Computed Fermi velocity and density of states near the Fermi level for crystals that contain platinum

Here are the calculated Fermi velocity and density of states near the Fermi level of 12 crystals that contain platinum. Method: r2SCAN, run in Quantum ESPRESSO 7.5. All crystal structures had been relaxed with PBE before these calculations.

| crystal | structure | mean Fermi velocity (×10⁵ m/s) | DOS within 0.2 eV of the Fermi level (states/eV per atom) |
|---|---|---|---|
| MnFeNiPt | Pmmm | 5.069 | 0.459 |
| CoCuPt | P3m1 | 4.102 | 0.799 |
| Ni3Pt | Cmmm | 2.913 | 1.151 |
| AlCu2Pt | Cmmm | 7.156 | 0.350 |
| PtIrW2 | Pmm2 | 5.522 | 0.482 |
| ZnPt | P4/mmm | 11.693 | 0.213 |
| NiPtSi | half-Heusler | 6.908 | 0.587 |
| FeCoNiPt | Pmmm | 3.891 | 0.594 |
| MnCoPt | P3m1 | 4.165 | 0.722 |
| NiPtRu2 | P2/m | 3.146 | 1.464 |
| Zn2PdPt | P4/mmm | 8.223 | 0.301 |
| CoNiPtRu | Pmmm | 4.990 | 0.441 |

Of all crystals here, NiPtRu2 has the highest density of states near the Fermi level (1.464 states/eV per atom) and ZnPt the lowest density of states near the Fermi level (0.213 states/eV per atom). Crystals with a higher Fermi velocity mostly have a lower density of states near the Fermi level. Not all crystals follow this. NiPtSi has a higher Fermi velocity than CoNiPtRu, 6.908 ×10⁵ m/s against 4.990 ×10⁵ m/s. Its density of states near the Fermi level, 0.587 states/eV per atom, is still higher than the 0.441 states/eV per atom of CoNiPtRu.